The following table gives the elastic constant C44, Debye temperature and elastic constant C33 of 8 crystals of space group R-3m that contain tellurium, as calculated in UPET 0.3.1 with PET-OMat-S.

```
crystal,C44 (GPa),elastic Debye temperature (K),C33 (GPa)
In2Co3Te2,49.33,272.79,106
Ge2TeSe,49.19,263.52,78
GdLuTe2,46.77,169.70,76
Sc4Te3,40.46,254.80,86
Sn8Te4SeS3,38.41,206.64,56
Sn5Te3Se2,37.49,193.75,54
Sn2TeSe,36.11,185.69,51
Pb2TeSe,32.03,161.61,57
```

Of the crystals in the table, In2Co3Te2 has the highest Debye temperature, at 272.79 K, and Pb2TeSe has the lowest, at 161.61 K. The elastic constant C44 and the Debye temperature mostly move in the same direction. A crystal with a higher elastic constant C44 usually also has a higher Debye temperature. One exception: GdLuTe2 has a higher elastic constant C44 than Sn8Te4SeS3 (46.77 GPa against 38.41 GPa), while the Debye temperature of GdLuTe2 is lower (169.70 K against 206.64 K). The series Ge2TeSe 263.52 K, Sn2TeSe 185.69 K, Pb2TeSe 161.61 K replaces one element by the next one down its group. The Debye temperature decreases at every step.